Formation energy, mean nearest-neighbour distance and effective hole mass for a set of crystals that contain indium

For 7 crystals that contain indium, the table gives formation energy, mean nearest-neighbour distance and effective hole mass. The values come from PBEsol calculations that I run in VASP 6.6.1. I include the mean atomic mass for comparison, but it comes straight from the formula, not from the calculations.

```
crystal        structure  formation energy (eV/atom)  mean nearest-neighbour distance (Å)  mean atomic mass (u)  hole mass (mₑ)
MgInSiN3              Cc                      -0.866                                1.859                 34.87             1.0
ScInO3                Cm                      -2.575                                2.056                 41.55             3.0
LuScInN3            Imm2                      -1.260                                2.270                 62.79             0.6
Al4In8SbAsP10         Cm                      -0.275                                2.457                 63.87             0.2
Al2GaIn2As5           Pm                      -0.295                                2.492                 72.79             0.1
In2BiSe4          P4/nnc                      -0.449                                2.659                107.79             0.6
YInS2                R3m                      -1.412                                2.811                 66.96             0.3
```

I see a tendency for the mean atomic mass to be higher in crystals whose mean nearest-neighbour distance is larger. YInS2 and Al2GaIn2As5 go against this: YInS2 has the larger mean nearest-neighbour distance (2.811 Å against 2.492 Å), yet its mean atomic mass is lower, 66.96 u against 72.79 u.